**Table of band gaps for crystals that contain titanium**

The table below lists the band gaps of 14 crystals that contain titanium, which I calculated with RPBE in Quantum ESPRESSO 7.5. Prior to these calculations, the crystal structures were relaxed with r2SCAN. Note on the mean atomic mass: it follows from the formula and does not depend on the calculations.

```
crystal,structure,mean atomic mass (u),band gap (eV)
TiTa5N3,Cm,110.5,0.000
TiWN,Cm,81.9,0.000
ZrHfTi2S8,C222,51.8,0.000
ZrHfTi2Se8,C222,83.1,0.000
ZrHfTi2O8,C222,41.1,2.299
TiGeO4,P-42_1m,30.7,1.600
KLaHfTiO6,F-43m,50.0,2.498
ZrTiPb2O6,P4mm,64.9,2.490
LaTiNO2,Pmma,46.6,0.868
Hf3TiO8,I-42m,59.3,3.458
TiNb2CN2,I4/mmm,45.6,0.000
MgTi2O4,spinel,26.3,0.000
HfTiSi2O8,P2,34.2,2.622
NaLaHfTiO6,F-43m,48.4,2.543
```

The mean atomic masses show no clear dependence on the band gaps in this table. Separating the 9 crystals that contain oxygen from the rest gives mean band gaps of 2.042 eV and 0.000 eV, respectively.